We begin with a table of 9 films with (110) faces, giving the work function and density of states near the Fermi level of each as calculated with rVV10 in the program Quantum ESPRESSO 7.5. The crystal structures had been relaxed beforehand with PBEsol.

| crystal | crystal structure | film | work function (eV) | DOS within 0.2 eV of the Fermi level (states/eV per atom) |
|---|---|---|---|---|
| Sc3In2S5(110) | – | 9 Å, In at the surface | 3.8 | 0.356 |
| ZrHfN2(110) | P4/mmm | 6.8 Å | 2.8 | 0.391 |
| Sc3Pb2S5(110) | – | 9 Å, Pb at the surface | 3.4 | 0.444 |
| Ru2SiGe(110) | P4/mmm | 8.3 Å | 5.0 | 0.459 |
| HfTiSi4(110) | F222 | 8.4 Å | 4.3 | 0.611 |
| La2Sc3S5(110) | – | 9 Å, La at the surface | 3.0 | 0.755 |
| ScS(110) | – | 9 Å, Sc at the surface | 3.4 | 0.758 |
| CaLaCd2(110) | – | 11 Å, Ca at the surface | 3.5 | 0.811 |
| CaLa2YCd4(110) | – | 11 Å, Y at the surface | 3.6 | 1.026 |

No crystal in the table exceeds the work function of Ru2SiGe(110), which is 5.0 eV, and none falls below that of ZrHfN2(110), which is 2.8 eV. In this table there is no clear relation between the density of states near the Fermi level and the work function.